This table holds 10 crystals of two elements. For each one it gives the formation energy and basal-plane lattice thermal conductivity at 300 K, as calculated with PET-OMAD-S in UPET.

| crystal | formation energy (eV/atom) | basal-plane lattice thermal conductivity at 300 K (W/(m K)) |
|---|---|---|
| Ge11Pb3 (R3m) | 0.1706 | 4.27 |
| Ge11Sn3 (R3m) | 0.0419 | 12.43 |
| Si9Sn (I-4) | 0.0399 | 23.34 |
| Si7Ge5 (P3m1) | 0.0137 | 44.78 |
| Si9Ge (I-4) | 0.0022 | 38.37 |
| InN (R3m) | -0.0103 | 77.45 |
| ZnTe (wurtzite) | -0.4011 | 16.41 |
| GaN (R3m) | -0.6085 | 157.09 |
| MgSe (wurtzite) | -1.2185 | 11.71 |
| MgSe (NiAs type) | -1.2575 | 4.09 |

The basal-plane lattice thermal conductivity at 300 K does not follow the formation energy in any clear way here.